Calculated maximum atomic spin moment and maximum gap near the Fermi level for silver-doped crystals

This entry holds the maximum atomic spin moment and maximum gap near the Fermi level of 16 silver-doped crystals, as calculated with r2SCAN in the unnamed code.

| crystal | crystal structure | defect | max. spin moment of an atom (μB) | max. gap near the Fermi level (eV) |
|---|---|---|---|---|
| ZnGa2S4 | P-42m | Ag-doped, cell of 28 atoms | 0.144 | 2.142 |
| SiO2 | Ibam | Ag-doped, cell of 54 atoms | 0.170 | 4.521 |
| HfPbO3 | R3c | Ag-doped, cell of 30 atoms | 0.185 | 3.108 |
| Mg2InSbN4 | Pmn2_1 | Ag-doped, cell of 64 atoms | 0.258 | 0.672 |
| Si3N4 | P31c | Ag-doped, cell of 56 atoms | 0.266 | 3.900 |
| Mg2ZnCd3O6 | Cm | Ag-doped, cell of 24 atoms | 0.288 | 0.393 |
| GaN | zinc blende | Ag-doped, cell of 32 atoms | 0.361 | 1.254 |
| CaAl2O4 | P2_1/m | Ag-doped, cell of 28 atoms | 0.438 | 3.761 |
| MgGeO3 | R-3 | Ag-doped, cell of 40 atoms | 0.438 | 2.920 |
| ZnMoO4 | P2/c | Ag-doped, cell of 24 atoms | 0.469 | 1.235 |
| MgTi2O5 | Cmcm | Ag-doped, cell of 48 atoms | 0.481 | 1.516 |
| ZnWO4 | P2/c | Ag-doped, cell of 24 atoms | 0.492 | 1.855 |
| KZnF3 | cubic perovskite | Ag-doped, cell of 40 atoms | 0.499 | 3.461 |
| MgTa2O6 | P4_2/mnm | Ag-doped, cell of 36 atoms | 0.518 | 1.926 |
| Al2O3 | R-3c | Ag-doped, cell of 70 atoms | 0.799 | 4.655 |
| Cs2MnTe2 | C2/c | Ag-doped, cell of 30 atoms | 4.347 | 2.209 |

Ag-doped Al2O3 has the largest maximum gap near the Fermi level here, at 4.655 eV, and Ag-doped Mg2ZnCd3O6 the smallest, at 0.393 eV. Across these crystals, the maximum atomic spin moment does not follow the maximum gap near the Fermi level in any obvious way. Taking the 5 crystals that contain magnesium separately, their mean maximum gap near the Fermi level comes to 1.485 eV, while the others average 2.918 eV.